The following table contains maximum atomic spin moment and gap between filled and empty levels for 7 point defects in crystals that contain oxygen. The values were calculated with VASP 6.6.1 at the mBJ level. The geometries used here had been relaxed with r2SCAN.

```
crystal      crystal structure                             defect  max. spin moment of an atom (μB)  gap between filled and empty levels (eV)
SiGe3O8                     C2         Al-doped, cell of 24 atoms                              0.26                                     0.432
TiO2                  P4_2/mnm       Ti vacancy, cell of 23 atoms                              1.04                                     1.068
ZrHfO4                      Pc                            12.5% N                              0.56                                     2.647
TaNb3Al4O16               Immm         Ge-doped, cell of 24 atoms                              0.46                                     0.877
Al3InO6                     R3  Al interstitial, cell of 41 atoms                              0.14                                     0.000
AlInCdO4                  Imma          N-doped, cell of 28 atoms                              0.55                                     2.013
ScAlO3                     R3c         Ge-doped, cell of 40 atoms                              0.46                                     0.862
```

The maximum atomic spin moment is mostly larger where the gap between filled and empty levels is larger. This tendency is not followed by ZrHfO4 with 12.5% N and the Ti vacancy in TiO2. Although ZrHfO4 with 12.5% N has the larger gap between filled and empty levels (2.647 eV against 1.068 eV), its maximum atomic spin moment is smaller (0.56 μB against 1.04 μB). Among the crystals listed, ZrHfO4 with 12.5% N has the largest gap between filled and empty levels, at 2.647 eV, and the Al interstitial in Al3InO6 the smallest, at 0.000 eV.